This table holds the density of states near the Fermi level, maximum atomic spin moment and surface energy that I calculated for 11 films with (10-10) faces. The calculations were done with PBEsol in Quantum ESPRESSO 7.5.

| crystal | crystal structure | film | DOS within 0.2 eV of the Fermi level (states/eV per atom) | max. spin moment of an atom (μB) | surface energy (J/m²) |
|---|---|---|---|---|---|
| MnZnSe2(10-10) | P-3m1 | 13.0 Å | 0.28 | 4.1 | 0.5 |
| FeGe(10-10) | P6/mmm | 11.3 Å | 0.88 | 1.8 | 1.6 |
| FeSb(10-10) | NiAs type | 10.3 Å | 1.24 | 1.8 | 1.4 |
| MnCoS2(10-10) | P-3m1 | 11.3 Å | 0.63 | 2.4 | 0.7 |
| MnPdGe(10-10) | P-62m | 4.1 Å | 0.59 | 3.7 | 1.5 |
| CrPtSb2(10-10) | P-3m1 | 14.3 Å | 0.48 | 3.2 | 0.8 |
| CrSb(10-10) | NiAs type | 10.3 Å | 0.51 | 3.0 | 1.2 |
| Fe2Si(10-10) | P-3m1 | 13.5 Å | 0.70 | 2.6 | 2.6 |
| Ni(10-10) | hcp | 10.6 Å | 1.87 | 0.8 | 2.4 |
| NiPt(10-10) | R-3m | 6.2 Å | 1.64 | 0.9 | 2.3 |
| CoNi(10-10) | R-3m | 3.5 Å | 1.39 | 1.9 | 2.8 |

The largest value of density of states near the Fermi level in this set, 1.87 states/eV per atom, is that of Ni(10-10). The smallest, 0.28 states/eV per atom, is that of MnZnSe2(10-10). As a rule, the maximum atomic spin moment is smaller where the density of states near the Fermi level is higher, though not in every case.

An exception is CoNi(10-10): its density of states near the Fermi level (1.39 states/eV per atom) is higher than that of FeGe(10-10) (0.88 states/eV per atom), yet its maximum atomic spin moment (1.9 μB) is larger than that of FeGe(10-10) (1.8 μB). Averaged over the 3 crystals that contain nickel, the density of states near the Fermi level is 1.63 states/eV per atom, against 0.66 states/eV per atom for the remaining ones.